Table of densities of states near the Fermi level for crystals that contain bismuth

For 10 crystals that contain bismuth, densities of states near the Fermi level were calculated with r2SCAN in VASP and are given in the table. Before these calculations, the structures had been relaxed with PBEsol. The mean atomic mass was derived from the formula alone.

```
crystal    structure  mean atomic mass (u)  DOS within 0.2 eV of the Fermi level (states/eV per atom)
CrFeBi2        P-3m1                   131                                                       0.69
CaPb2Bi2       P-3m1                   174                                                       0.28
TiCoBi2O6      Fm-3m                    62                                                       0.43
GaTlBi2       P4/mmm                   173                                                       0.41
CuBi            R-3m                   136                                                       0.44
TiAlBi2O6       C2/m                    59                                                       0.32
AlRuBi2O6      Fm-3m                    64                                                       0.32
GaBiN2          R-3m                    77                                                       0.06
SrReBiSb      I4/mmm                   151                                                       0.58
TlBi       CsCl type                   207                                                       0.53
```

The data gave no sign of a clear link between density of states near the Fermi level and mean atomic mass. At the top of the range in density of states near the Fermi level stood CrFeBi2 with 0.69 states/eV per atom, and at the bottom GaBiN2 with 0.06 states/eV per atom.